The table below lists the density, formation energy and volume per atom of 11 crystals of space group Pmma, all calculated with LDA in SIESTA.

| crystal | density (g/cm³) | formation energy (eV/atom) | volume per atom (Å³) |
|---|---|---|---|
| AgW | 15.48 | 0.62 | 15.650 |
| SiSn | 4.61 | 0.14 | 26.413 |
| CuAuSn2 | 10.25 | -0.02 | 20.176 |
| PtW | 21.25 | -0.29 | 14.807 |
| PtMo | 16.50 | -0.37 | 14.645 |
| Li2BiSbTe4 | 6.31 | -0.41 | 28.119 |
| Li2BiSbS4 | 4.84 | -0.83 | 20.265 |
| TiPt | 13.66 | -0.98 | 14.765 |
| KNaLi2Te2 | 3.57 | -1.09 | 25.641 |
| BaSrPb2O6 | 8.04 | -2.08 | 15.180 |
| CaPbO2 | 7.57 | -2.32 | 15.313 |

Of all the entries, PtW reaches the highest density (21.25 g/cm³), while KNaLi2Te2 has the lowest density (3.57 g/cm³). Crystals with a larger volume per atom tend to have a lower density, though not necessarily without exceptions.

One exception is given by AgW and BaSrPb2O6: the volume per atom is larger for AgW (15.650 Å³) than for BaSrPb2O6 (15.180 Å³), while the density is higher for AgW (15.48 g/cm³) than for BaSrPb2O6 (8.04 g/cm³). AgW takes up more volume per atom than BaSrPb2O6, yet it is denser. The reason is the mean atomic mass, which is 145.9 u for AgW and 73.5 u for BaSrPb2O6. Although their volume per atom is nearly identical, 14.807 Å³ for PtW and 14.765 Å³ for TiPt, the two differ clearly in density, with 21.25 g/cm³ and 13.66 g/cm³.

The densities here are likely slightly too high, since LDA usually gives volumes a little smaller than measured. These results say nothing about whether every crystal here can be made. Some are known only from calculations.